This table holds the band gap and ionisation energy of 16 films that contain oxygen. All values were computed in CP2K at the LDA level.

```
crystal        crystal structure    film  band gap (eV)  ionisation energy (eV)
V2O5(010)                   Pmmn  11.6 Å          0.643                    6.52
GeO2(001)                 rutile   4.3 Å          0.724                    7.05
Mn2As2O7(110)               C2/m   5.2 Å          1.276                    5.87
CdGeO3(11-20)               R-3c   5.3 Å          1.281                    6.50
ZrSO(001)                  P2_13  11.3 Å          1.815                    4.92
LaSO(110)                   Cmce   8.1 Å          1.824                    3.67
CaSnO3(10-11)                R-3   9.1 Å          2.260                    5.18
Y2O3(0001)                  R-3c  10.0 Å          2.471                    3.78
TiO2(001)                   Pbcn   9.8 Å          2.497                    7.25
KScO2(11-20)                R-3m   8.0 Å          2.623                    4.00
LaYO3(11-20)                P3m1   7.6 Å          2.887                    4.42
ZrTiO4(001)                 P2/c   5.2 Å          2.927                    6.35
BSbO4(100)                   I-4   4.8 Å          3.261                    6.43
CaMoO4(001)               I4_1/a  11.1 Å          3.261                    7.69
Al2Ge2O7(001)               C2/c   4.6 Å          3.476                    6.69
MgO(001)               rock salt   6.2 Å          3.813                    5.54
```

The band gaps do not follow the ionisation energies in any clear way in these data. A similar ionisation energy does not mean a similar band gap: CdGeO3(11-20) and BSbO4(100) have ionisation energies of 6.50 eV and 6.43 eV but band gaps of 1.281 eV and 3.261 eV. The largest band gap in the set belongs to MgO(001) at 3.813 eV, the smallest to V2O5(010) at 0.643 eV.